**Substitution energy and density of states near the Fermi level across a set of point defects in crystals that contain silver**

For 8 point defects in crystals that contain silver, we calculated the substitution energy and density of states near the Fermi level with PBEsol in VASP 6.6.1, and the results are listed in the table.

```json
[
  {"crystal": "Ag2O", "crystal structure": "CdI2 type", "defect": "Hg-doped, cell of 27 atoms", "substitution energy (eV)": -0.491, "DOS within 0.4 eV of the Fermi level (states/eV per atom)": 0.524},
  {"crystal": "Ti2CuAg", "crystal structure": "P4mm", "defect": "Sc-doped, cell of 32 atoms", "substitution energy (eV)": 0.169, "DOS within 0.4 eV of the Fermi level (states/eV per atom)": 0.623},
  {"crystal": "InAgSe2", "crystal structure": "R-3m", "defect": "Cl-doped, cell of 52 atoms", "substitution energy (eV)": -0.899, "DOS within 0.4 eV of the Fermi level (states/eV per atom)": 0.316},
  {"crystal": "Zn3CdAg3Sn", "crystal structure": "Pmm2", "defect": "Sb-doped, cell of 32 atoms", "substitution energy (eV)": 0.253, "DOS within 0.4 eV of the Fermi level (states/eV per atom)": 0.306},
  {"crystal": "MgAg3", "crystal structure": "I4/mmm", "defect": "Cu-doped, cell of 32 atoms", "substitution energy (eV)": 1.105, "DOS within 0.4 eV of the Fermi level (states/eV per atom)": 0.287},
  {"crystal": "Cu3Ag2Se4", "crystal structure": "P-43m", "defect": "Ca-doped, cell of 36 atoms", "substitution energy (eV)": -2.392, "DOS within 0.4 eV of the Fermi level (states/eV per atom)": 0.638},
  {"crystal": "LiInAg2", "crystal structure": "Heusler", "defect": "Sn-doped, cell of 32 atoms", "substitution energy (eV)": 0.988, "DOS within 0.4 eV of the Fermi level (states/eV per atom)": 0.278},
  {"crystal": "Al2NiAgRu", "crystal structure": "I4mm", "defect": "In-doped, cell of 25 atoms", "substitution energy (eV)": -0.228, "DOS within 0.4 eV of the Fermi level (states/eV per atom)": 0.363}
]
```

Of all the crystals listed, Ca-doped Cu3Ag2Se4 has the highest density of states near the Fermi level (0.638 states/eV per atom) and Sn-doped LiInAg2 the lowest (0.278 states/eV per atom). Here density of states near the Fermi level and substitution energy tend to go in opposite directions: where the density of states near the Fermi level is higher, the substitution energy is mostly lower. Sc-doped Ti2CuAg and Cl-doped InAgSe2 run against this: Sc-doped Ti2CuAg has the higher density of states near the Fermi level (0.623 states/eV per atom against 0.316 states/eV per atom), yet its substitution energy is higher (0.169 eV against -0.899 eV). All defects here are neutral. Their energies refer to atoms exchanged with the pure elements.